The table below lists the electron affinity, ionisation energy and band gap of 9 films that contain calcium, all calculated with PBE in GPAW.

```
crystal            crystal structure                     film  electron affinity (eV)  ionisation energy (eV)  band gap (eV)
Ca2PbF6(10-10)                 P-3m1                    7.0 Å                    2.30                     6.9          4.633
BaCaF4(11-20)                   R-3m                    8.4 Å                    0.94                     6.5          5.519
Ca3Sn2Br10(001)                    –  11 Å, Sn at the surface                    3.29                     6.2          2.923
NaCaLaI6(11-20)                 P312                    4.0 Å                    3.74                     6.0          2.297
CaPbB4C4(100)                   I422                    8.1 Å                    4.01                     4.5          0.494
SrCaTeS(11-20)                   R3m                    8.8 Å                    2.38                     4.4          2.013
CaMgAl4Si4(11-20)                  –   8 Å, Mg at the surface                    4.18                     4.3          0.146
CaZn2Sb2(10-11)                P-3m1                   10.4 Å                    3.63                     4.1          0.456
SrCaGe(001)                     Pnma                   18.4 Å                    2.38                     2.5          0.149
```

For the ionisation energy, the extremes are Ca2PbF6(10-10) (6.9 eV) and SrCaGe(001) (2.5 eV), the former being the highest and the latter the lowest. The band gap and the ionisation energy tend to rise together: a larger band gap mostly goes with a higher ionisation energy. Compare BaCaF4(11-20) with Ca2PbF6(10-10). The band gap is 5.519 eV for BaCaF4(11-20) and 4.633 eV for Ca2PbF6(10-10), so BaCaF4(11-20) has the larger band gap, but its ionisation energy is lower: 6.5 eV against 6.9 eV.